Crystals that contain zirconium: calculated band gap and mean nearest-neighbour distance

The band gap and mean nearest-neighbour distance given below for 15 crystals that contain zirconium were obtained from r2SCAN+rVV10 calculations performed with the unnamed code. The mean atomic mass is fixed by the chemical formula and is therefore not a result of the calculations.

```
crystal             band gap (eV)  mean nearest-neighbour distance (Å)  mean atomic mass (u)
Zr2SiGeO8 (I-4)              4.71                               1.7807                    34
ZrSi6C7 (R3m)                1.10                               1.9074                    25
PbZrO3 (P4mm)                2.56                               2.1339                    69
Zr3TiO8 (I4/mmm)             2.15                               2.1402                    37
Ba2ZrTiO6 (P4/mmm)           2.24                               2.1739                    51
BaCaZr2O6 (Cmmm)             3.70                               2.1980                    46
PbZrO3 (Imma)                2.50                               2.1982                    69
Sr2ZrSnO6 (P4mm)             3.49                               2.2012                    48
ZrNiSi4 (R-3m)               0.00                               2.3727                    44
ZrTiNi2Ge2 (P-4m2)           0.76                               2.4685                    67
ZrSnS4 (P2/m)                0.26                               2.5563                    56
ZrNiSi2Ge2 (C2)              0.00                               2.5682                    59
Zr3SnS8 (P-3m1)              0.00                               2.5715                    54
ZrPdSi2Ge2 (C2)              0.00                               2.6417                    67
ZrAg (Cmcm)                  0.00                               2.8691                   100
```

As a rule, though not in every case, the band gap is smaller for crystals whose mean nearest-neighbour distance is larger. Sr2ZrSnO6 and ZrSi6C7 depart from this trend: Sr2ZrSnO6 has the larger mean nearest-neighbour distance (2.2012 Å against 1.9074 Å), yet its band gap is larger (3.49 eV against 1.10 eV). Averaged over the 7 crystals that contain oxygen, the band gap is 3.05 eV. For the other crystals the average is 0.27 eV.

Whether each of these crystals can actually be prepared is not addressed by the calculations, and several exist only as theoretical structures.